We now look at 9 crystals of space group Pm that contain nitrogen. Their volume per atom, estimated Vickers hardness, Debye temperature and bulk modulus, as given below, come from PET-OMAD-S calculations carried out in UPET 0.3.1.

\begin{tabular}{lrrrr}
\hline
crystal & volume per atom (Å³) & estimated Vickers hardness (GPa) & elastic Debye temperature (K) & bulk modulus (GPa) \\
\hline
Al2Ga2PN3 & 12.919 & 9.5 & 545.15 & 143 \\
Al2GaB5N8 & 7.680 & 26.0 & 1108.56 & 273 \\
AlIn3N4 & 14.119 & 9.5 & 435.67 & 145 \\
Al5GaN6 & 10.640 & 16.9 & 821.68 & 192 \\
Ga3AlN4 & 11.152 & 15.7 & 647.61 & 187 \\
Ga5InAs4N2 & 19.168 & 6.6 & 341.51 & 82 \\
Ga7BN8 & 10.548 & 17.2 & 656.85 & 195 \\
Al2GaInN4 & 11.854 & 13.7 & 611.07 & 173 \\
Si3Ge2SnN8 & 11.955 & 11.4 & 589.96 & 151 \\
\hline
\end{tabular}

There is a general tendency for the volume per atom to be smaller in crystals whose estimated Vickers hardness is higher.